### Computed minimum direct gaps of selected crystals that contain antimony

Below are the minimum direct gaps of 8 crystals that contain antimony. They were calculated, not measured. The method was PBE0, and the program was the unnamed code. Structures were not relaxed in this step. They had been relaxed beforehand with r2SCAN. The mean atomic mass was taken from the formula. The calculations do not affect it.

| crystal | structure | mean atomic mass (u) | minimum direct gap (eV) |
|---|---|---|---|
| In5Sb2P3 | R3m | 91 | 0.4 |
| Zn2SiGeSb4 | I-4 | 90 | 1.5 |
| Sr2GaSbO6 | I4/m | 46 | 4.0 |
| NbIn2SbO8 | Cm | 48 | 4.6 |
| NbGa2SbO8 | Cm | 40 | 5.3 |
| KSbO3 | R-3 | 42 | 5.6 |
| NbAl2SbO8 | Cm | 33 | 5.8 |
| Sc2NbSbO8 | Cm | 36 | 6.1 |

The largest minimum direct gap in the table belongs to Sc2NbSbO8, with 6.1 eV. The smallest belongs to In5Sb2P3, with 0.4 eV. The table shows a tendency. A larger minimum direct gap usually comes with a lower mean atomic mass. NbIn2SbO8 and Sr2GaSbO6 go against this tendency. NbIn2SbO8 has the larger minimum direct gap, 4.6 eV against 4.0 eV. Yet its mean atomic mass is higher, 48 u against 46 u. The minimum direct gap decreases at every step of the series NbAl2SbO8 5.8 eV, NbGa2SbO8 5.3 eV, NbIn2SbO8 4.6 eV. Only one element is replaced, each time by the next one down its group. The mean minimum direct gap is 5.4 eV for the 4 crystals that contain niobium. For the rest it is 2.9 eV.